### Crystals of two elements: formation energy and minimum optical phonon frequency

This table covers 14 crystals of two elements. Listed are formation energy and minimum optical phonon frequency, calculated at the PBEsol level with Quantum ESPRESSO 7.5.

| crystal | structure | formation energy (eV/atom) | min. optical phonon at Γ (cm⁻¹) |
|---|---|---|---|
| Al2Mo | antifluorite | 0.505 | 265 |
| Ni2Pd | I4/mmm | 0.039 | 155 |
| SnO2 | I4_1/amd | -1.677 | 144 |
| V3Ge | Pm-3n | -0.389 | 130 |
| ZrSe2 | fluorite | -1.048 | 128 |
| KO | P-62m | -1.090 | 108 |
| ZrPt | Cmcm | -1.096 | 90 |
| HfPt | Cmcm | -1.135 | 89 |
| LiPb | Fd-3m | -0.169 | 80 |
| SrSi2 | P4_332 | -0.418 | 61 |
| SiSe2 | P6_222 | -0.160 | -29 |
| NaAs3 | R-3m | 0.379 | -87 |
| SnO2 | P6_222 | -1.214 | -91 |
| TiH2 | rutile | -0.368 | -596 |

Minimum optical phonon frequency is highest for Al2Mo (265 cm⁻¹) and lowest for TiH2 (-596 cm⁻¹). Minimum optical phonon frequency does not follow formation energy in any clear way across this table. A negative value in the phonon column marks an imaginary frequency. This means the structure does not hold in this form.